Crystals of space group C2/m: volume per atom and density

For 11 crystals of space group C2/m we ran SevenNet-l3i5+D3(BJ) calculations in SevenNet. The table shows the resulting volume per atom and density. Unlike the other columns, the mean atomic mass is taken from the formula and not from the calculations.

```json
[
  {"crystal": "SiI3", "volume per atom (Å³)": 40.41, "density (g/cm³)": 4.199, "mean atomic mass (u)": 102},
  {"crystal": "Sb2Se3", "volume per atom (Å³)": 26.01, "density (g/cm³)": 6.133, "mean atomic mass (u)": 96},
  {"crystal": "Zr2HfSe6", "volume per atom (Å³)": 24.66, "density (g/cm³)": 6.245, "mean atomic mass (u)": 93},
  {"crystal": "Ga3SeS2", "volume per atom (Å³)": 22.58, "density (g/cm³)": 4.319, "mean atomic mass (u)": 59},
  {"crystal": "YGaN2", "volume per atom (Å³)": 12.22, "density (g/cm³)": 6.340, "mean atomic mass (u)": 47},
  {"crystal": "Ge3SnO8", "volume per atom (Å³)": 10.25, "density (g/cm³)": 6.273, "mean atomic mass (u)": 39},
  {"crystal": "K4NaCl5", "volume per atom (Å³)": 28.71, "density (g/cm³)": 2.063, "mean atomic mass (u)": 36},
  {"crystal": "Y2SiGeO7", "volume per atom (Å³)": 13.74, "density (g/cm³)": 4.290, "mean atomic mass (u)": 36},
  {"crystal": "MgZnO2", "volume per atom (Å³)": 9.65, "density (g/cm³)": 5.235, "mean atomic mass (u)": 30},
  {"crystal": "LiNbO3", "volume per atom (Å³)": 11.99, "density (g/cm³)": 4.096, "mean atomic mass (u)": 30},
  {"crystal": "MgTiO3", "volume per atom (Å³)": 10.46, "density (g/cm³)": 3.814, "mean atomic mass (u)": 24}
]
```

- SiI3 comes out on top in volume per atom, at 40.41 Å³, while MgZnO2 sits at the bottom with 9.65 Å³.
- If you compare pairs of crystals, the one with the higher mean atomic mass mostly also has the larger volume per atom.
- An example that breaks the pattern: Ga3SeS2 (mean atomic mass 59 u, volume per atom 22.58 Å³) and K4NaCl5 (mean atomic mass 36 u, volume per atom 28.71 Å³). Although the mean atomic mass of Ga3SeS2 is higher, its volume per atom is smaller.